**Calculated band gaps of crystals that contain titanium**

Listed here are 8 crystals that contain titanium with their band gaps. The values were calculated with r2SCAN+D3(BJ), using the unnamed code. The mean atomic mass is not a calculated result but follows directly from the formula.

```
crystal,structure,mean atomic mass (u),band gap (eV)
BaTiSe3,P4mm,84.42,0.00
BaTiS3,P4mm,56.28,0.00
TiMoSe2S2,P3m1,60.98,0.00
BaTiO3,P4mm,46.64,2.24
CaTiO3,I4/mcm,27.19,2.78
TiO2,I4_1/amd,26.62,2.52
Ti4Te5S3,Cm,77.14,0.00
Ti2Sn2SeS7,P3m1,53.05,0.26
```

As a rule, though not without exceptions, the crystals whose mean atomic mass is higher have the smaller band gap. Compared with TiO2, CaTiO3 has the higher mean atomic mass (27.19 u against 26.62 u) and yet the larger band gap (2.78 eV against 2.52 eV). Splitting the table gives a mean band gap of 2.51 eV for the 3 crystals that contain oxygen and of 0.05 eV for all others.